### Volume per atom and density in a set of crystals that contain yttrium

The volume per atom and density shown here for 10 crystals that contain yttrium were obtained by calculation, with PBEsol as the method and the unnamed code as the program. The column for mean atomic mass is determined by the formula alone, not by the calculations.

| crystal | structure | volume per atom (Å³) | density (g/cm³) | mean atomic mass (u) |
|---|---|---|---|---|
| YB3O6 | Ibam | 9.719 | 3.71 | 22 |
| YPO4 | I4_1/amd | 11.874 | 4.29 | 31 |
| YSc8AlGa2N12 | C2/m | 10.950 | 4.95 | 33 |
| YC2 | P6/mmm | 9.655 | 6.47 | 38 |
| YP5 | P2_1/m | 19.528 | 3.45 | 41 |
| Y2AlGa2N5 | I-4m2 | 13.554 | 5.08 | 41 |
| LaYMn2O6 | P-3m1 | 13.080 | 5.51 | 43 |
| GdY3Ga4O12 | Pm | 10.984 | 6.76 | 45 |
| YAgS2 | P-42_1m | 20.999 | 5.16 | 65 |
| YIr2Si2 | I4/mmm | 16.151 | 10.89 | 106 |

As a rule, though not a strict one, the crystals with a higher density are also those with a higher mean atomic mass. YSc8AlGa2N12 does not fit this tendency: its density is higher than that of YP5 (4.95 g/cm³ against 3.45 g/cm³), yet its mean atomic mass is lower (33 u against 41 u). The density of YP5 is below that of YSc8AlGa2N12 even though its atoms are heavier on average. This is explained entirely by the volume per atom, which is 19.528 Å³ for YP5 and 10.950 Å³ for YSc8AlGa2N12, since density is mean atomic mass over that volume. The highest density in the table belongs to YIr2Si2, at 10.89 g/cm³, and the lowest to YP5, at 3.45 g/cm³.